## Calculated electron affinity, band gap and ionisation energy of films with (11-20) faces

The table lists electron affinity, band gap and ionisation energy for 7 films with (11-20) faces, calculated with WC in GPAW 26.7.0. Prior to these calculations, all structures had been relaxed with PBE.

| crystal | crystal structure | film | electron affinity (eV) | band gap (eV) | ionisation energy (eV) |
|---|---|---|---|---|---|
| Cd2SeS(11-20) | R3m | 6.4 Å | 4.253 | 1.541 | 5.79 |
| AlGaPN(11-20) | R3m | 7.1 Å | 4.495 | 0.931 | 5.43 |
| In2PN(11-20) | P3m1 | 3.9 Å | 3.616 | 1.668 | 5.28 |
| MgZnO2(11-20) | R3m | 9.8 Å | 3.828 | 1.799 | 5.63 |
| PbSb2O6(11-20) | P-31m | 8.1 Å | 4.852 | 2.156 | 7.01 |
| KBiS2(11-20) | R-3m | 4.2 Å | 2.203 | 2.246 | 4.45 |
| In2AsP(11-20) | P3m1 | 8.6 Å | 3.958 | 1.237 | 5.19 |

The highest ionisation energy in the table belongs to PbSb2O6(11-20) (7.01 eV), the lowest to KBiS2(11-20) (4.45 eV). Where the ionisation energy is higher, the electron affinity is usually larger too. Cd2SeS(11-20) and AlGaPN(11-20) do not follow this tendency. Cd2SeS(11-20) has the higher ionisation energy (5.79 eV against 5.43 eV), but its electron affinity is smaller (4.253 eV against 4.495 eV).